Below are the distance to the site's neighbours and change in volume per atom of 13 point defects in crystals that contain arsenic. All values were calculated with GFN1-xTB, using tblite 0.8.0.

<table>
<tr><th>crystal</th><th>crystal structure</th><th>defect</th><th>mean distance to neighbours (Å)</th><th>change in volume (%)</th></tr>
<tr><td>B5As2P3</td><td>Imm2</td><td>Se-doped, cell of 30 atoms</td><td>2.123</td><td>1.51</td></tr>
<tr><td>Al3Ga3As4P2</td><td>P3m1</td><td>Sn-doped, cell of 36 atoms</td><td>2.665</td><td>1.10</td></tr>
<tr><td>Ga5As4P</td><td>R3m</td><td>Hg-doped, cell of 30 atoms</td><td>2.684</td><td>1.38</td></tr>
<tr><td>Al3Ga2As3P2</td><td>Cm</td><td>16.7% Si</td><td>2.342</td><td>1.41</td></tr>
<tr><td>B3AsP2</td><td>Imm2</td><td>Te-doped, cell of 30 atoms</td><td>2.211</td><td>1.73</td></tr>
<tr><td>Al3In2As3P2</td><td>R3m</td><td>Te-doped, cell of 30 atoms</td><td>2.615</td><td>2.20</td></tr>
<tr><td>AlInAs2</td><td>R3m</td><td>25% Cd</td><td>2.717</td><td>1.18</td></tr>
<tr><td>Al3As2P</td><td>Cm</td><td>Cd-doped, cell of 36 atoms</td><td>2.677</td><td>1.87</td></tr>
<tr><td>Al5GaAs6</td><td>Cm</td><td>S-doped, cell of 36 atoms</td><td>2.451</td><td>0.69</td></tr>
<tr><td>Al2AsP</td><td>P3m1</td><td>Te-doped, +1.2% biaxial strain in the (0001) plane, cell of 36 atoms</td><td>2.630</td><td>0.29</td></tr>
<tr><td>Al5Ga2As7</td><td>C2</td><td>Mg-doped, cell of 28 atoms</td><td>2.514</td><td>-0.09</td></tr>
<tr><td>Al2Ga5As7</td><td>R3m</td><td>Zn-doped, cell of 42 atoms</td><td>2.547</td><td>0.07</td></tr>
<tr><td>Ga3AlAs4</td><td>Cm</td><td>6.25% Se</td><td>2.580</td><td>2.06</td></tr>
</table>

Highest value of change in volume per atom: Te-doped Al3In2As3P2, 2.20 %. Lowest value: Mg-doped Al5Ga2As7, -0.09 %. Between the change in volume per atom and the distance to the site's neighbours there is no clear relation in this data. The 8 crystals that contain phosphorus have a mean change in volume per atom of 1.44 %. The others have a mean of 0.78 %.